The table gives volume per atom and density of 11 crystals that contain sulfur. These are calculated values, obtained with PBE in the unnamed code. The calculations do not give the mean atomic mass. The formula fixes it.

| crystal | volume per atom (Å³) | density (g/cm³) | mean atomic mass (u) |
|---|---|---|---|
| Hf7S (Pm-3) | 21.34 | 12.5 | 160.19 |
| PtS2 (P6_3/mmc) | 19.71 | 7.3 | 86.40 |
| GaTlS3 (P6_3/mmc) | 22.23 | 5.5 | 74.06 |
| Cd2HgS3 (P3m1) | 26.30 | 5.5 | 86.93 |
| Zn2SeS (P4/mmm) | 19.23 | 5.2 | 60.45 |
| ZnCd2SeS2 (Cmc2_1) | 25.09 | 4.8 | 72.22 |
| RuS2 (P6_3/mmc) | 19.49 | 4.7 | 55.06 |
| InBS2 (P-3m1) | 16.86 | 4.7 | 47.44 |
| CsBe3S3 (Pm-3n) | 17.17 | 3.5 | 36.59 |
| Mg5ZnS6 (P-3m1) | 17.68 | 3.0 | 31.61 |
| Be2S (Pnma) | 15.05 | 1.8 | 16.69 |

Cd2HgS3 has the largest volume per atom in the table, at 26.30 Å³. Be2S has the smallest, at 15.05 Å³. The trend is positive. Crystals whose volume per atom is larger usually show a higher mean atomic mass. ZnCd2SeS2 and Hf7S go against this. ZnCd2SeS2 has the larger volume per atom (25.09 Å³ against 21.34 Å³), yet its mean atomic mass is lower: 72.22 u against 160.19 u. Compare also Mg5ZnS6 with InBS2. The volume per atom is larger for Mg5ZnS6 (17.68 Å³) than for InBS2 (16.86 Å³). The mean atomic mass does not follow. It is lower for Mg5ZnS6 (31.61 u) than for InBS2 (47.44 u).